Table of maximum atomic spin moments for crystals that contain sulfur

Calculations with HSE06 in the unnamed plane-wave code gave the maximum atomic spin moments of 11 crystals that contain sulfur. The table shows the results. The geometries come from an earlier relaxation with rVV10. The formula alone gives the mean atomic mass. No calculation is needed for it.

```
crystal     structure  max. spin moment of an atom (μB)  mean atomic mass (u)
Mn2SeS           P4mm                              4.04                  55.2
FePS3            C2/m                              3.56                  36.6
Ti2MnSe2S4       P3m1                              3.44                  48.5
CrPS3            C2/m                              2.90                  35.8
NbFeSe2S2       P-6m2                              2.82                  61.8
CrS2            P-3m1                              2.70                  38.7
VWTe2S2          P3m1                              1.42                  92.4
VSnS4            C2/m                              1.19                  49.6
NbVS4           P-6m2                              1.12                  45.3
VPt2S6           C2/m                              1.11                  70.4
CoPS3            C2/m                              0.90                  37.2
```

In this set, the maximum atomic spin moment does not follow the mean atomic mass in any clear way. The maximum atomic spin moment ranges from 0.90 μB for CoPS3 to 4.04 μB for Mn2SeS.